The table below holds lattice parameter c, elastic constant C12, mean nearest-neighbour distance and elastic constant C13 for 10 crystals of space group I4/m that contain nitrogen. All values were calculated with PET-OMAD-S using UPET.

```
crystal  c (Å)  C12 (GPa)  mean nearest-neighbour distance (Å)  C13 (GPa)
YAl4N5   4.418      145.6                                 1.98     136.73
Nb4CN4   4.251      109.5                                 2.11     145.36
ZrTi4N5  4.294      136.5                                 2.09     103.72
HfNb4N5  4.350      158.4                                 2.17     131.31
Hf5CN4   4.514      145.0                                 2.24     108.20
Sc4InN5  4.505      111.9                                 2.19     113.38
ZrHf4N5  4.507      149.7                                 2.23     105.70
Sc4AlN5  4.422      113.6                                 2.16     106.56
YIn4N5   4.757      103.8                                 2.28     103.33
Y4HfN5   4.766      106.3                                 2.32      98.88
```

- Crystals with a larger lattice parameter c mostly have a larger mean nearest-neighbour distance as well.
- YAl4N5 vs Nb4CN4: the lattice parameter c of YAl4N5 is larger (4.418 Å vs 4.251 Å), its mean nearest-neighbour distance smaller (1.98 Å vs 2.11 Å). Contrary to the trend.
- Y4HfN5 has the largest mean nearest-neighbour distance in the table, 2.32 Å. YAl4N5 has the smallest, 1.98 Å.